Listed here are 14 crystals that contain tin together with their density, Poisson's ratio and longitudinal speed of sound. The values come from PET-OMat-S calculations run in UPET.

```
crystal            density (g/cm³)  Poisson's ratio  longitudinal speed of sound (km/s)
SiGe4SnN8 (R3m)               6.22            0.204                                8.16
V3Co3Si2GeSn (Pm)             6.68            0.315                                5.68
InCuAg4Sn2 (Pm)               8.78            0.404                                3.00
SiGe2SnS8 (C2)                2.95            0.191                                3.45
CoCu2SnTe4 (C2)               6.00            0.332                                3.26
Li2AlGa2Sn (Cm)               4.19            0.317                                3.99
Sn4TeSe2S5 (Cm)               4.81            0.248                                3.64
Ge2SnPb (P-4m2)               6.16            0.268                                3.39
CoCu2AuSn4 (P3m1)             9.06            0.350                                3.66
Si9Sn (Cm)                    2.85            0.228                                7.21
Sr4Ca4GeSn3 (Pm)              3.79            0.239                                3.71
TiReSnTe6 (Cm)                6.43            0.246                                2.37
GeSn4C3 (P-4m2)               6.28            0.284                                4.75
AgAuPdSn (Pm)                11.97            0.406                                3.20
```

In most cases, a crystal whose Poisson's ratio is higher also has a higher density. Compare Li2AlGa2Sn with TiReSnTe6: the Poisson's ratio is 0.317 for Li2AlGa2Sn and 0.246 for TiReSnTe6, so Li2AlGa2Sn has the higher Poisson's ratio. Its density, however, is lower, 4.19 g/cm³ against 6.43 g/cm³. At 11.97 g/cm³, the density of AgAuPdSn is the highest in the set. At the other end is Si9Sn, with 2.85 g/cm³.